Films with (110) faces, calculated surface energy and mean nearest-neighbour distance

This table holds calculated values of the surface energy and mean nearest-neighbour distance for 14 films with (110) faces. All calculations used r2SCAN and were run in the unnamed plane-wave code.

| crystal | crystal structure | film | surface energy (J/m²) | mean nearest-neighbour distance (Å) |
|---|---|---|---|---|
| GeN2(110) | Pa-3 | 9.9 Å | 2.7 | 1.5885 |
| TiO2(110) | P4_2/mnm | 13.0 Å | 0.6 | 1.8646 |
| Hf3CN2(110) | I4/mmm | 4.6 Å | 1.9 | 2.1962 |
| Zr2AsN(110) | P4/mmm | 5.0 Å | 0.0 | 2.3017 |
| NiCu2(110) | fluorite | 5.6 Å | 1.5 | 2.3085 |
| InAgS2(110) | Pna2_1 | 10.6 Å | 0.5 | 2.4260 |
| Al2NiRu(110) | P4/mmm | 12.6 Å | 2.2 | 2.4938 |
| TiVGe4(110) | F222 | 6.4 Å | 1.2 | 2.5055 |
| HfTiSi4(110) | F222 | 8.5 Å | 2.2 | 2.5138 |
| InAgSe2(110) | I-42d | 8.6 Å | 0.4 | 2.5651 |
| GaAlSb2(110) | I-42d | 13.0 Å | 0.6 | 2.6496 |
| Mo(110) | bcc | 15.5 Å | 3.0 | 2.6814 |
| InSb(110) | zinc blende | 14.1 Å | 0.4 | 2.8258 |
| Zr3AlIn2(110) | P4/mmm | 6.5 Å | 1.4 | 3.0263 |

The surface energy ranges from 0.0 J/m² for Zr2AsN(110) to 3.0 J/m² for Mo(110). For these crystals, knowing the surface energy tells you little about the mean nearest-neighbour distance. Splitting the table helps here: 4 crystals contain indium, with a mean surface energy of 0.7 J/m², while the other crystals average 1.6 J/m².